Calculated band gap and effective electron mass of crystals that contain chlorine

The table below lists the band gap and effective electron mass of 9 crystals that contain chlorine, calculated with revTPSS in VASP. The structures were taken from an earlier relaxation with r2SCAN. The mean atomic mass follows from the chemical formula, so it does not depend on the calculations.

| crystal | band gap (eV) | electron mass (mₑ) | mean atomic mass (u) |
|---|---|---|---|
| CsSnI2Cl (P4/mmm) | 0.444 | 0.09 | 108 |
| Rb2Au2I3Cl3 (P1) | 0.388 | 0.15 | 105 |
| In4Br3Cl (Cm) | 1.071 | 0.24 | 92 |
| CsSnICl2 (P4/mmm) | 0.479 | 0.09 | 90 |
| In4BrCl3 (Cm) | 1.134 | 0.27 | 81 |
| RbAuCl3 (C2/m) | 0.831 | 0.33 | 78 |
| Ca2Br3Cl (Pm) | 4.873 | 0.76 | 59 |
| InCl3 (R-3c) | 2.350 | 0.44 | 55 |
| KLiSn4Cl10 (I422) | 2.946 | 0.58 | 55 |

Crystals with a larger effective electron mass tend to have a larger band gap as well. The trend does not hold for Rb2Au2I3Cl3 and CsSnICl2. Although the effective electron mass of Rb2Au2I3Cl3 is larger, at 0.15 mₑ compared with 0.09 mₑ, its band gap is smaller: 0.388 eV against 0.479 eV.